The table below lists the Young's modulus, mean nearest-neighbour distance and density of 15 crystals of three elements, calculated with PBEsol+U in VASP.

```
crystal                    Young's modulus (GPa)  mean nearest-neighbour distance (Å)  density (g/cm³)
TiSiO4 (I-4m2)                               240                                 1.80            3.776
SiGeO4 (Cmmm)                                412                                 1.81            5.232
TiGeO4 (Cmmm)                                306                                 1.93            5.006
GeSnO4 (Cmmm)                                271                                 1.94            6.484
CrPbO3 (cubic perovskite)                    156                                 2.08            8.948
PbTiO3 (cubic perovskite)                    252                                 2.14            8.186
HfPbO3 (cubic perovskite)                    239                                 2.22           10.447
FePI (Pmn2_1)                                174                                 2.36            6.763
CuAgSe (Cmcm)                                 39                                 2.42            7.235
FeAsI (Pmn2_1)                               155                                 2.43            7.513
Zn2TeSe (P3m1)                                67                                 2.46            5.732
FeSbI (Pmn2_1)                               133                                 2.54            7.831
ScNiSb (half-Heusler)                        175                                 2.59            6.959
ScNiBi (half-Heusler)                        147                                 2.65            9.063
HgZnTe2 (P-4m2)                               48                                 2.68            6.999
```

The mean nearest-neighbour distance and the Young's modulus broadly move in opposite directions. Crystals with a larger mean nearest-neighbour distance mostly have a lower Young's modulus. This does not hold for ScNiSb and CuAgSe. Although the mean nearest-neighbour distance of ScNiSb is larger (2.59 Å compared with 2.42 Å), its Young's modulus is higher (175 GPa compared with 39 GPa).